# Worked example: the volume per atom, Fermi velocity, density of states near the Fermi level and formation energy of crystals that contain zinc

For 8 crystals that contain zinc, the volume per atom, Fermi velocity, density of states near the Fermi level and formation energy were computed with PBEsol. The program used was VASP 6.6.1. The table summarises the results.

\begin{tabular}{lrrrr}
\hline
crystal & volume per atom (Å³) & mean Fermi velocity (×10⁵ m/s) & DOS within 0.2 eV of the Fermi level (states/eV per atom) & formation energy (eV/atom) \\
\hline
TbZn2In (Heusler) & 19.3 & 1.3 & 2.0 & -0.341 \\
TiZn2Ni (P4/mmm) & 13.2 & 3.3 & 0.9 & -0.218 \\
YZnPt (I4mm) & 18.6 & 5.3 & 0.4 & -0.753 \\
MgZn2Cu (Heusler) & 14.2 & 12.4 & 0.2 & -0.041 \\
Zn2Pb (antifluorite) & 23.1 & 10.5 & 0.3 & 0.326 \\
TiZnPd2 (P4/mmm) & 14.6 & 2.8 & 0.9 & -0.558 \\
V2ZnAl (P4/mmm) & 13.5 & 2.8 & 0.7 & -0.122 \\
MgZn2Au (Heusler) & 15.5 & 13.9 & 0.2 & -0.236 \\
\hline
\end{tabular}

The volume per atom does not follow the formation energy in any clear way here.